The table lists the minimum direct gaps of 8 crystals of space group P-3m1, calculated with revPBE in FLEUR. The crystal structures come from a prior relaxation with PBE. The mean atomic mass in the table follows from the formula and is not a calculated result.

```
crystal    mean atomic mass (u)  minimum direct gap (eV)
Zr2TiO6                    36.3                     2.04
LuYAl2O6                   41.4                     3.96
ScInCu2O4                  43.9                     1.01
BaMg2P2                    49.6                     1.86
Zr2HfO6                    50.8                     3.73
BaMg2As2                   67.2                     1.47
RbAu3Se2                  139.1                     2.09
CsAu3Se2                  147.0                     2.52
```

ScInCu2O4 marks the lower end of the minimum direct gap values with 1.01 eV, and LuYAl2O6 the upper end with 3.96 eV. Across these crystals, knowing the minimum direct gap tells little about the mean atomic mass.